## Computed volume per atom, band gap and formation energy for crystals that contain selenium

For 13 crystals that contain selenium, the volume per atom, band gap and formation energy were calculated with PBE+D3 in VASP. The values are collected in the following table.

```
crystal     structure  volume per atom (Å³)  band gap (eV)  formation energy (eV/atom)
ZnSe        NiAs type                  19.0          0.000                      -0.410
LiAsSe2        P4/mmm                  19.6          0.000                      -0.516
ZnSe        rock salt                  18.8          0.000                      -0.438
Cd3Hg3Se5S       P3m1                  28.4          0.000                      -0.388
Ga4Te2SeS        P3m1                  27.2          0.221                      -0.460
In4TeSeS2        P3m1                  29.8          0.259                      -0.488
GaInSe2        P6_3mc                  27.5          0.308                      -0.543
As2Se3           R-3m                  23.3          0.316                      -0.126
Mg3ZnSe4         Cmmm                  20.0          0.405                      -1.082
LiAsSe2            Cc                  21.4          0.559                      -0.599
Be3Cd3Se5S       P3m1                  22.0          0.962                      -0.615
Al4Se3S          P3m1                  24.4          1.211                      -0.762
Al2SeS            R3m                  23.5          1.353                      -0.815
```

No clear trend connects the band gap with the volume per atom among these crystals. The volume per atom ranges from 18.8 Å³ for ZnSe (rock salt) to 29.8 Å³ for In4TeSeS2. Averaged over the 3 crystals that contain zinc, the volume per atom is 19.3 Å³. For the remaining crystals the mean is 24.7 Å³.